The table below gives the electron affinity, band gap and ionisation energy of 9 films with (111) faces, as calculated with PBE in SIESTA. Structural relaxation preceded these calculations and was carried out with PBEsol.

<table>
<tr><th>crystal</th><th>crystal structure</th><th>film</th><th>electron affinity (eV)</th><th>band gap (eV)</th><th>ionisation energy (eV)</th></tr>
<tr><td>Ag2O(111)</td><td>–</td><td>11 Å, O at the surface</td><td>4.5</td><td>0.42</td><td>4.874</td></tr>
<tr><td>Sn(111)</td><td>diamond</td><td>7.5 Å, H-capped</td><td>4.2</td><td>0.44</td><td>4.618</td></tr>
<tr><td>Ge(111)</td><td>diamond</td><td>13.1 Å, H-capped</td><td>3.8</td><td>0.49</td><td>4.333</td></tr>
<tr><td>Ag8SO3(111)</td><td>–</td><td>11 Å, S at the surface</td><td>4.4</td><td>0.65</td><td>5.024</td></tr>
<tr><td>Ag8SeO3(111)</td><td>–</td><td>11 Å, Se at the surface</td><td>4.3</td><td>0.65</td><td>4.939</td></tr>
<tr><td>Si3Br(111)</td><td>–</td><td>9 Å, H-capped, Br at the surface</td><td>4.2</td><td>0.87</td><td>5.048</td></tr>
<tr><td>Si3F(111)</td><td>–</td><td>9 Å, H-capped, F at the surface</td><td>5.6</td><td>0.90</td><td>6.484</td></tr>
<tr><td>Si3Cl(111)</td><td>–</td><td>9 Å, H-capped, Cl at the surface</td><td>4.5</td><td>0.94</td><td>5.483</td></tr>
<tr><td>Si3H(111)</td><td>–</td><td>9 Å, H-capped, H at the surface</td><td>3.7</td><td>1.13</td><td>4.812</td></tr>
</table>

The values of electron affinity lie between 3.7 eV, found for Si3H(111), and 5.6 eV, found for Si3F(111). The electron affinity generally increases with the ionisation energy. Where the ionisation energy is higher, the electron affinity is for the most part larger too. The tendency does not hold for Si3Br(111) and Ag2O(111). With an ionisation energy of 5.048 eV, Si3Br(111) lies above Ag2O(111) at 4.874 eV, yet the electron affinity of Si3Br(111) is smaller, with 4.2 eV against 4.5 eV.